Lattice parameter a, formation energy and density across crystals with the half-Heusler structure

The table below collects the lattice parameter a, formation energy and density for 14 crystals with the half-Heusler structure, computed with TM in VASP. As for the mean atomic mass, that's read straight off the formula rather than computed.

| crystal | a (Å) | formation energy (eV/atom) | density (g/cm³) | mean atomic mass (u) |
|---|---|---|---|---|
| InNiSb | 6.16 | −0.20 | 8.38 | 98.42 |
| MgCuSb | 6.13 | −0.26 | 6.04 | 69.87 |
| PtSiGe | 5.83 | −0.04 | 9.92 | 98.60 |
| LiTlC | 5.52 | 0.76 | 8.81 | 74.44 |
| LiMgSb | 6.27 | −0.37 | 4.13 | 51.00 |
| LiInC | 5.35 | 0.37 | 5.80 | 44.59 |
| PtRhSi | 5.61 | −0.80 | 12.29 | 108.69 |
| LiAlC | 4.87 | −0.15 | 2.64 | 15.31 |
| MgAuSb | 6.43 | −0.35 | 8.56 | 114.35 |
| PdPtSi | 5.67 | −0.67 | 12.03 | 109.86 |
| InNiBi | 6.33 | −0.05 | 10.02 | 127.50 |
| LiGaC | 4.93 | 0.07 | 4.91 | 29.56 |
| MgAgSb | 6.46 | −0.18 | 6.26 | 84.64 |
| MgInSb | 6.98 | 0.15 | 5.10 | 86.96 |

As a rough rule in this table, a higher density goes along with a higher mean atomic mass, with some exceptions. Not every pair fits. With 6.04 g/cm³, MgCuSb has a higher density than MgInSb (5.10 g/cm³), and still its mean atomic mass of 69.87 u is lower than that of MgInSb, 86.96 u. Here MgInSb has the heavier atoms, yet it is less dense than MgCuSb. The reason is space: each atom of MgInSb occupies 28.30 Å³, compared with 19.22 Å³ for MgCuSb. Since density is mean atomic mass divided by volume per atom, that settles it.